Films that contain lanthanum: mean nearest-neighbour distance and work function

The table lists mean nearest-neighbour distance and work function for 13 films that contain lanthanum, calculated with PBE in SIESTA.

```
crystal,crystal structure,film,mean nearest-neighbour distance (Å),work function (eV)
LaCo2B2(100),I4/mmm,7.1 Å,2.133,3.7
LaYNi4Si4(100),–,"8 Å, Y at the surface",2.407,4.0
CaLaNi4Si4(100),–,"8 Å, Ca at the surface",2.415,3.8
SrLaNi4Si4(100),–,"8 Å, Sr at the surface",2.434,3.3
LaNi2Si2(100),–,"8 Å, La at the surface",2.435,3.5
La2BiO2(101),I4/mmm,11.6 Å,2.548,1.4
LaScAu2(110),–,"10 Å, Sc at the surface",2.933,3.1
LaYAu2(110),–,"10 Å, Y at the surface",3.042,2.8
Sr3La3P2I10(001),–,"9 Å, P at the surface",3.095,4.0
Sr3La3S2I10(001),–,"9 Å, S at the surface",3.125,3.0
LaAu(110),–,"10 Å, La at the surface",3.130,2.2
SrLaI4(001),–,"9 Å, I at the surface",3.290,2.1
Sr6CaLa(111),–,"14 Å, La at the surface",3.885,1.3
```

- Crystals with a larger mean nearest-neighbour distance mostly have a smaller work function.
- Against this tendency, the mean nearest-neighbour distance of Sr3La3P2I10(001) exceeds that of SrLaNi4Si4(100) (3.095 Å against 2.434 Å), while its work function is larger: 4.0 eV against 3.3 eV.
- Sr3La3S2I10(001) and La2BiO2(101) are another exception. Sr3La3S2I10(001) has the larger mean nearest-neighbour distance (3.125 Å against 2.548 Å), yet its work function is larger than that of La2BiO2(101) (3.0 eV against 1.4 eV).
- LaYAu2(110) and Sr3La3P2I10(001) have nearly the same mean nearest-neighbour distance (3.042 Å and 3.095 Å) but clearly different work functions (2.8 eV and 4.0 eV).
- For the 4 crystals that contain silicon, the mean work function comes to 3.6 eV. The remaining crystals give 2.6 eV.